The table lists the minimum direct gap and effective hole mass of 9 crystals of three elements, calculated with LDA in CP2K. All calculations use structures relaxed earlier with r2SCAN.

```
crystal          minimum direct gap (eV)  hole mass (mₑ)
Sc4InN5 (Immm)                       0.7           0.462
ScIn2N3 (P3m1)                       0.7           0.417
Al5GaN6 (P-6m2)                      2.6           0.546
Al8SbAs7 (Pm)                        1.2           0.281
ScAl3N4 (Pm)                         3.7           2.961
Al7Sb3As4 (R3m)                      0.5           0.252
CsNaCl2 (Cmcm)                       4.4           1.388
GaAlP2 (Cm)                          1.5           0.322
Sc5Al3N8 (P3m1)                      1.8           0.440
```

Minimum direct gap and effective hole mass mostly rise together here. One exception: GaAlP2 has a larger minimum direct gap than Sc4InN5 (1.5 eV against 0.7 eV), while its effective hole mass is smaller (0.322 mₑ against 0.462 mₑ). The effective hole mass is largest for ScAl3N4 (2.961 mₑ) and smallest for Al7Sb3As4 (0.252 mₑ).